### Point defects in crystals that contain oxygen: maximum shift of a host atom, defect formation energy and outward shift of the neighbours

What follows is a table of maximum shift of a host atom, defect formation energy and outward shift of the neighbours for 13 point defects in crystals that contain oxygen, all of it calculated with SevenNet-0+D3(BJ) in SevenNet.

```
crystal	crystal structure	defect	max. shift of a host atom (Å)	defect formation energy (eV)	mean outward shift of neighbours (Å)
PbTiO3	P4mm	O vacancy (next to 1 Ti), cell of 29 atoms	0.45	4.81	0.452
LaGa2BiO6	R3	Ga vacancy (site 1 of 2), cell of 29 atoms	0.39	6.80	0.181
ZnSiO3	Imm2	Zn-on-Si antisite (site 2 of 2), cell of 30 atoms	0.28	7.42	0.203
Mg2TiGeO6	R3	Ti-on-Ge antisite, cell of 40 atoms	0.05	-4.19	0.038
MgSn3O4	P2_1/m	Sn vacancy (site 3 of 3), cell of 31 atoms	0.35	0.87	0.224
MgZn5O6	P3m1	Mg-on-Zn antisite (site 5 of 5), cell of 36 atoms	0.02	-2.52	-0.018
Ca3SiO5	R3m	O vacancy (site 2 of 9), cell of 26 atoms	0.45	6.22	-0.229
Zn3CdO4	P3m1	Zn vacancy (site 3 of 3), cell of 31 atoms	0.32	5.25	0.204
Li2TaPO6	R3	P vacancy, cell of 39 atoms	0.86	13.70	0.193
SnSiO4	Cmmm	O vacancy (next to 1 Si and 2 Sn), +1.5% biaxial strain in the (001) plane, cell of 23 atoms	0.23	4.38	-0.110
Ge2CO2	I-4m2	O vacancy, −0.5% biaxial strain in the (001) plane, cell of 24 atoms	0.17	2.74	-0.117
TiGeO4	I4_1/a	Ti-on-Ge antisite, cell of 24 atoms	0.13	-4.09	0.073
Sc3GaO6	R-3	O vacancy, cell of 39 atoms	0.96	6.18	-0.110
```

The defect formation energy and the maximum shift of a host atom largely move in step: the higher the one, the larger the other, as a rule. The Zn-on-Si antisite in ZnSiO3 and the O vacancy in PbTiO3 break the pattern. With 7.42 eV, the Zn-on-Si antisite in ZnSiO3 has the higher defect formation energy (against 4.81 eV for the O vacancy in PbTiO3), while its maximum shift of a host atom of 0.28 Å is smaller than the 0.45 Å of the O vacancy in PbTiO3. The O vacancy in Sc3GaO6 has the largest maximum shift of a host atom here (0.96 Å), while the Mg-on-Zn antisite in MgZn5O6 sits at the other end with 0.02 Å. If I separate the 3 crystals that contain germanium from the others, their mean maximum shift of a host atom comes to 0.12 Å, compared with 0.43 Å. All defects here are neutral, and I give their energies for atoms exchanged with the pure elements.